For 12 calcium-doped crystals, the table gives the distance to the site's neighbours, change in volume per atom and maximum gap near the Fermi level as calculated with r2SCAN in VASP.

<table>
<tr><th>crystal</th><th>crystal structure</th><th>defect</th><th>mean distance to neighbours (Å)</th><th>change in volume (%)</th><th>max. gap near the Fermi level (eV)</th></tr>
<tr><td>SrCl2</td><td>fluorite</td><td>Ca-doped, cell of 48 atoms</td><td>2.950</td><td>-0.8</td><td>5.87</td></tr>
<tr><td>ZnO</td><td>wurtzite</td><td>Ca-doped, cell of 36 atoms</td><td>2.199</td><td>2.2</td><td>1.39</td></tr>
<tr><td>ScAl3O6</td><td>R3</td><td>Ca-doped, cell of 40 atoms</td><td>2.280</td><td>1.0</td><td>5.38</td></tr>
<tr><td>YGa2InN4</td><td>I-4</td><td>Ca-doped, cell of 32 atoms</td><td>2.325</td><td>0.2</td><td>1.28</td></tr>
<tr><td>MgO</td><td>rock salt</td><td>Ca-doped, cell of 54 atoms</td><td>2.221</td><td>2.0</td><td>5.60</td></tr>
<tr><td>Y3ScO6</td><td>R3</td><td>Ca-doped, cell of 30 atoms</td><td>2.368</td><td>0.3</td><td>5.00</td></tr>
<tr><td>ScPtSb</td><td>half-Heusler</td><td>Ca-doped, cell of 48 atoms</td><td>2.887</td><td>0.8</td><td>0.76</td></tr>
<tr><td>La2YAlO6</td><td>R-3</td><td>Ca-doped, cell of 40 atoms</td><td>2.265</td><td>0.1</td><td>4.84</td></tr>
<tr><td>BaTiO3</td><td>P4mm</td><td>Ca-doped, cell of 40 atoms</td><td>2.806</td><td>-1.2</td><td>2.28</td></tr>
<tr><td>Na3AgO2</td><td>Ibam</td><td>Ca-doped, cell of 24 atoms</td><td>2.317</td><td>3.2</td><td>1.41</td></tr>
<tr><td>KLaTi2O6</td><td>P4/mmm</td><td>Ca-doped, cell of 40 atoms</td><td>2.764</td><td>-0.2</td><td>2.50</td></tr>
<tr><td>BaCl2</td><td>fluorite</td><td>Ca-doped, cell of 24 atoms</td><td>3.007</td><td>-3.0</td><td>5.61</td></tr>
</table>

The change in volume per atom ranges from -3.0 % for Ca-doped BaCl2 to 3.2 % for Ca-doped Na3AgO2. The crystals with a larger distance to the site's neighbours mostly have a smaller change in volume per atom.

Compared with Ca-doped La2YAlO6, Ca-doped ScPtSb has the larger distance to the site's neighbours (2.887 Å against 2.265 Å), yet its change in volume per atom is larger, at 0.8 % against 0.1 %. Ca-doped YGa2InN4 and Ca-doped Na3AgO2 have nearly the same distance to the site's neighbours (2.325 Å and 2.317 Å) but clearly different values of change in volume per atom (0.2 % and 3.2 %).